## Calculated substitution energy, change in volume per atom, distance to the site's neighbours and density of states near the Fermi level for titanium-doped crystals

We calculate the substitution energy, change in volume per atom, distance to the site's neighbours and density of states near the Fermi level of 11 titanium-doped crystals with PBE, running Quantum ESPRESSO, and collect the results in this table.

```
crystal   crystal structure                                                                defect  substitution energy (eV)  change in volume (%)  mean distance to neighbours (Å)  DOS within 0.4 eV of the Fermi level (states/eV per atom)
Nb4VC2N3              P-6m2                                            Ti-doped, cell of 40 atoms                      -0.1                 0.669                           2.2097                                                       0.49
WSiGe                  I4mm                                            Ti-doped, cell of 27 atoms                      -1.0                 0.378                           2.6871                                                       0.26
WMoN2              P6_3/mmc                                            Ti-doped, cell of 32 atoms                      -2.8                -0.275                           2.2161                                                       0.36
VMoN2                 P-3m1                                            Ti-doped, cell of 32 atoms                      -2.4                -0.311                           2.0906                                                       0.45
TaSiC2                 P3m1  Ti-doped, +1.5% biaxial strain in the (0001) plane, cell of 32 atoms                      -0.7                -0.403                           2.0716                                                       0.24
ZrHfW4                F-43m                                            Ti-doped, cell of 24 atoms                       0.7                -0.664                           3.1832                                                       0.49
ScAg              CsCl type                                            Ti-doped, cell of 32 atoms                       1.1                -0.835                           2.9009                                                       1.07
ZrHfCN               P4/mmm                                            Ti-doped, cell of 32 atoms                       0.6                -0.853                           2.2986                                                       0.24
ZrMo2           cubic Laves                                            Ti-doped, cell of 24 atoms                       0.5                -0.927                           3.1638                                                       0.65
ScNi2           cubic Laves                                            Ti-doped, cell of 24 atoms                       0.6                -1.106                           2.8583                                                       0.91
ZrN               rock salt                                            Ti-doped, cell of 32 atoms                       0.4                -1.144                           2.2462                                                       0.34
```

A higher substitution energy generally goes with a larger distance to the site's neighbours in this table. The tendency does not hold for Ti-doped TaSiC2 and Ti-doped WMoN2. Although Ti-doped TaSiC2 has a higher substitution energy (-0.7 eV, against -2.8 eV for Ti-doped WMoN2), its distance to the site's neighbours of 2.0716 Å is smaller than the 2.2161 Å of Ti-doped WMoN2. Ti-doped Nb4VC2N3 also breaks the tendency: its substitution energy of -0.1 eV is higher than the -1.0 eV of Ti-doped WSiGe, yet its distance to the site's neighbours of 2.2097 Å is smaller than the 2.6871 Å of Ti-doped WSiGe. The mean distance to the site's neighbours is 2.2122 Å among the 5 crystals that contain nitrogen and 2.8108 Å among the others. At 3.1832 Å, the distance to the site's neighbours of Ti-doped ZrHfW4 is the largest in the table. Ti-doped TaSiC2 sits at the other end with 2.0716 Å. All defects are neutral. Their energies assume that atoms are exchanged with the pure elements.